### Density of states near the Fermi level, change in volume per atom and distance to the site's neighbours computed for a set of point defects in crystals that contain gold

Calculations with r2SCAN in VASP gave the density of states near the Fermi level, change in volume per atom and distance to the site's neighbours of the 12 point defects in crystals that contain gold listed here.

| crystal | crystal structure | defect | DOS within 0.4 eV of the Fermi level (states/eV per atom) | change in volume (%) | mean distance to neighbours (Å) |
|---|---|---|---|---|---|
| Zr3Au | Pm-3n | Cu-doped, cell of 32 atoms | 1.0 | -0.415 | 3.0622 |
| Ti3Au | Pm-3n | 16.7% Hf | 1.0 | 3.804 | 3.0007 |
| Au | fcc | As-doped, cell of 27 atoms | 0.3 | 0.451 | 2.9256 |
| InAuSn2 | P-6m2 | 12.5% Zn | 0.4 | -0.167 | 2.8904 |
| Be4CdAu3 | R3 | 6.25% Zn | 0.2 | 1.763 | 2.8380 |
| MgAu2 | I4/mmm | 20% Zn | 0.3 | -1.194 | 2.8195 |
| TiAu2 | I4/mmm | Pt-doped, cell of 27 atoms | 0.6 | -0.617 | 2.8033 |
| CuAuSn2 | P3m1 | 5.56% In | 0.3 | -0.261 | 2.7587 |
| AuPt3 | Cu3Au type | Co-doped, cell of 32 atoms | 1.0 | -1.063 | 2.7499 |
| Cu5Au3Sn8 | P2/m | 12.5% Ga | 0.3 | -2.264 | 2.6970 |
| SrAuSi3 | I4mm | Ge-doped, cell of 25 atoms | 0.2 | 0.873 | 2.6195 |
| Au2PbP2 | Cmcm | Cd-doped, cell of 30 atoms | 0.3 | 0.867 | 2.5374 |

The density of states near the Fermi level showed no clear dependence on change in volume per atom across the table. The 3 crystals that contain tin had a mean change in volume per atom of -0.897 %, the others one of 0.497 %.